**A table of crystals that contain arsenic with minimum direct gaps**

We ran HSE06@PBE in GPAW on 10 crystals that contain arsenic. What came out is the minimum direct gaps you see in the table. The geometries here were relaxed with PBEsol first. These calculations used them as they were. The mean atomic mass is just the formula, worked out. No calculation needed.

| crystal | minimum direct gap (eV) | mean atomic mass (u) |
|---|---|---|
| GaIn3As2P2 (Amm2) | 0.79 | 78.2 |
| Al4Sb3As (P3m1) | 0.88 | 68.5 |
| AlGa6SbAs6 (Cm) | 1.00 | 72.6 |
| GaIn2BAs4 (I-4) | 1.14 | 76.2 |
| Al2Ga3InAs6 (P31m) | 1.16 | 69.0 |
| BaLiAs (P-6m2) | 1.24 | 73.1 |
| Al8AsP7 (Cm) | 1.30 | 31.7 |
| Mg3AsP (Pmm2) | 2.02 | 35.8 |
| Al2AsP (Cm) | 2.43 | 40.0 |
| SiAs2O7 (P6_3/m) | 5.12 | 29.0 |

Now compare the minimum direct gap with the mean atomic mass. A larger minimum direct gap mostly comes with a lower mean atomic mass. Here's an exception. The minimum direct gap of BaLiAs, 1.24 eV, is larger than the 0.88 eV of Al4Sb3As. Even so, the mean atomic mass of BaLiAs is higher: 73.1 u, where Al4Sb3As has 68.5 u. Average the minimum direct gap over the 4 crystals that contain gallium. You get 1.02 eV. Over the rest, 2.17 eV.